For 10 crystals that contain sodium, we calculated the minimum direct gaps with PBE+D3(BJ), using CP2K, and gathered the results in the table. For the geometry, an earlier relaxation with r2SCAN was used. One property here is not a result of the calculations at all: the mean atomic mass follows from the formula alone.

| crystal | structure | mean atomic mass (u) | minimum direct gap (eV) |
|---|---|---|---|
| K5NaS3 | P-62m | 34.96 | 1.45 |
| Rb2NaAlF6 | Fm-3m | 33.49 | 7.28 |
| Na2H3CO4F | P2_1/m | 13.09 | 5.35 |
| RbNaSe | half-Heusler | 62.48 | 1.90 |
| Na2BiSbO6 | R3 | 47.27 | 1.81 |
| NaBF4 | Cmcm | 18.30 | 8.58 |
| Cs2NaAlF6 | Fm-3m | 42.98 | 7.15 |
| K2NaAlF6 | Fm-3m | 24.22 | 7.33 |
| NaSrIn3P4 | P-43m | 64.33 | 0.31 |
| Na3Sb | P6_3/mmc | 47.68 | 0.48 |

NaBF4 has the largest minimum direct gap in the table, at 8.58 eV, and NaSrIn3P4 the smallest, at 0.31 eV. There is a clear tendency here for a higher mean atomic mass to come with a smaller minimum direct gap.

Rb2NaAlF6 and Na2H3CO4F go against this trend. Rb2NaAlF6 has the higher mean atomic mass (33.49 u against 13.09 u), yet its minimum direct gap is larger, at 7.28 eV against 5.35 eV. Among the 5 crystals that contain fluorine, the mean minimum direct gap is 7.14 eV. The remaining crystals average 1.19 eV.